For 7 single layers, the ionisation energy and mean nearest-neighbour distance listed here were calculated with PBE, using GPAW.

\begin{tabular}{lrr}
\hline
crystal & ionisation energy (eV) & mean nearest-neighbour distance (Å) \\
\hline
VReS4 & 5.650 & 2.3590 \\
AlBP2 & 5.264 & 1.9730 \\
CuI & 4.801 & 2.6843 \\
PtSn3S8 & 6.506 & 2.4880 \\
HfS3 & 5.992 & 2.3476 \\
Al2BN3 & 5.317 & 1.5845 \\
Ga3TeSe2 & 5.601 & 2.5226 \\
\hline
\end{tabular}

Across the table, the mean nearest-neighbour distance is largest for CuI (2.6843 Å) and smallest for Al2BN3 (1.5845 Å). Within this set, knowing the ionisation energy gives no clear indication of the mean nearest-neighbour distance.